**Results for crystals that contain aluminium: volume per atom and formation energy**

Below are volume per atom and formation energy for 13 crystals that contain aluminium. These are calculated values, obtained with MACE-MPA-0 in MACE 0.3.16. The mean atomic mass is not a calculated result. It follows from the formula.

| crystal | volume per atom (Å³) | mean atomic mass (u) | formation energy (eV/atom) |
|---|---|---|---|
| TaAlO4 (P-4m2) | 10.2 | 45 | -2.90 |
| LaTiAlGeO6 (F-43m) | 11.3 | 38 | -2.80 |
| LiAlO2 (P3m1) | 10.3 | 16 | -2.62 |
| Al3RhIr2 (P-3m1) | 13.6 | 95 | -1.01 |
| TiAlNi6 (P4/mmm) | 11.6 | 53 | -0.47 |
| AlGaIn2N4 (Pm) | 13.4 | 48 | -0.40 |
| Al2In6Te7S (Amm2) | 32.1 | 104 | -0.37 |
| Al4GaSb2AsP2 (C2) | 24.5 | 56 | -0.34 |
| Al2SbAs (Cm) | 26.3 | 63 | -0.30 |
| Al3Sb2P (Cmc2_1) | 26.3 | 59 | -0.30 |
| AlGaIn2As3N (Pm) | 22.5 | 71 | -0.27 |
| AlAgAu (R3m) | 17.4 | 111 | -0.16 |
| TiAlMo2 (Heusler) | 15.3 | 67 | -0.01 |

The formation energy and the volume per atom tend to increase together in this table. The tendency does not hold for TiAlMo2 and Al2In6Te7S. Here TiAlMo2 has the higher formation energy, -0.01 eV/atom against -0.37 eV/atom, but a smaller volume per atom, 15.3 Å³ against 32.1 Å³.